### Substitution energy and distance to the site's neighbours across a set of point defects in crystals that contain magnesium

The table lists the substitution energy and distance to the site's neighbours of 10 point defects in crystals that contain magnesium, all calculated with PBEsol in VASP 6.6.1.

```
crystal     crystal structure                                                                defect  substitution energy (eV)  mean distance to neighbours (Å)
Mg2GaAgS4              Pmn2_1                                            Au-doped, cell of 32 atoms                      0.60                            2.508
Mg2Zn2SeS3               P3m1  Br-doped, +1.6% biaxial strain in the (0001) plane, cell of 32 atoms                      1.35                            2.669
Mg2Zn3O5                   Cm                                            Al-doped, cell of 30 atoms                     -2.68                            1.802
MgZn4CdO6                Pmm2                                            Cu-doped, cell of 24 atoms                      2.48                            1.971
MgSnSb2                   R3m                                            In-doped, cell of 28 atoms                     -0.01                            2.879
MgZnO2                   Pmmn      N-doped, −2% biaxial strain in the (010) plane, cell of 32 atoms                      4.95                            2.083
MgTaZnRe                F-43m                                            Cr-doped, cell of 32 atoms                      1.11                            2.714
Mg2Si            antifluorite                                             P-doped, cell of 24 atoms                     -0.94                            2.772
MgCdTe2                 P-4m2                                            Li-doped, cell of 32 atoms                      0.96                            2.707
MgZn2O3                    Cm                                            Li-doped, cell of 36 atoms                      0.77                            1.982
```

Of all entries, In-doped MgSnSb2 shows the largest distance to the site's neighbours and Al-doped Mg2Zn3O5 the smallest, with 2.879 Å and 1.802 Å respectively. The distance to the site's neighbours gives no clear indication of the substitution energy here. Of the entries, 4 contain oxygen, and their mean distance to the site's neighbours is 1.960 Å, compared with 2.708 Å for the remaining crystals. For the defects, which are neutral, the energies assume that atoms are exchanged with the pure elements.